Computed distance to the site's neighbours and change in volume per atom for a set of point defects in crystals that contain selenium

For 17 point defects in crystals that contain selenium we collect here the distance to the site's neighbours and change in volume per atom, obtained from calculations with PBEsol in GPAW 26.7.0.

| crystal | crystal structure | defect | mean distance to neighbours (Å) | change in volume (%) |
|---|---|---|---|---|
| Pb4SeS3 | Pmmm | P-doped, cell of 32 atoms | 2.887 | -1.4 |
| CdSe | wurtzite | 25% Be | 2.389 | -10.1 |
| Zn4SeS3 | P3m1 | 16.7% As | 2.447 | 1.4 |
| ZnCdSe2 | P-4m2 | 12.5% Cu | 2.399 | -2.2 |
| Ti2SeS | Imm2 | 12.5% Te | 2.612 | 1.7 |
| BaTeSe | Cc | 25% Cl | 2.778 | -3.7 |
| PbSe | rock salt | Bi-doped, cell of 32 atoms | 2.989 | -0.2 |
| Pb3TeSe2 | P-3m1 | 8.33% Ga, −1.5% biaxial strain in the (0001) plane | 2.985 | -1.4 |
| CsMo3Se3 | P6_3/m | Cl-doped, cell of 28 atoms | 2.605 | -0.3 |
| Zn4Cd4Te5Se3 | Pm | 25% Ga | 2.740 | -0.2 |
| Sn2SeS3 | Imm2 | As-doped, cell of 24 atoms | 2.699 | -0.6 |
| MnGa2Se4 | I-4 | Ag-doped, cell of 35 atoms | 2.584 | -0.4 |
| Cd2TeSe | R3m | V-doped, cell of 28 atoms | 2.537 | -0.9 |
| GaInCu2Se4 | I-4 | Cd-doped, cell of 32 atoms | 2.625 | 2.9 |
| MgZn2CdSe4 | Pm | 25% Ga | 2.576 | 2.6 |
| ZnGeSeC | I2_12_12_1 | 12.5% Li | 2.170 | 0.1 |
| ZrSiSe | P4/nmm | I-doped, cell of 24 atoms | 2.931 | 7.3 |

The change in volume per atom spans a range from -10.1 % for CdSe with 25% Be to 7.3 % for I-doped ZrSiSe. In this table, the distance to the site's neighbours and the change in volume per atom show no clear relation to each other.